**Longitudinal speed of sound, effective electron mass, shear modulus and transverse speed of sound of crystals of space group Pmmm**

The table below lists the longitudinal speed of sound, effective electron mass, shear modulus and transverse speed of sound of 12 crystals of space group Pmmm, all calculated with PBEsol in VASP.

```
crystal     longitudinal speed of sound (km/s)  electron mass (mₑ)  shear modulus (GPa)  transverse speed of sound (km/s)
Si3SnO8                                    9.6               0.353                  154                             5.504
Si2GeSnO8                                  8.8               0.295                  137                             4.978
YSc3In2N6                                  7.6               0.268                  120                             4.441
KNaTaNbO6                                  7.8               0.389                  116                             4.491
SnSiO4                                     8.1               0.261                  113                             4.441
Ti2SiSnO8                                  8.7               0.775                  111                             4.722
Y2InN3                                     6.8               0.120                  109                             4.028
BaSrHfTiO6                                 6.8               0.605                  108                             3.957
SiGeSn2O8                                  7.6               0.220                  105                             4.143
HfGeSn2O8                                  6.7               0.245                   96                             3.612
KMgHBr2                                    4.0               0.372                   17                             2.311
CsPbIBrCl                                  2.7               0.162                    9                             1.365
```

There is a general tendency for the shear modulus to be higher where the transverse speed of sound is higher. An exception is Ti2SiSnO8: its transverse speed of sound (4.722 km/s) is higher than that of YSc3In2N6 (4.441 km/s), yet its shear modulus, 111 GPa, is lower than that of YSc3In2N6 (120 GPa).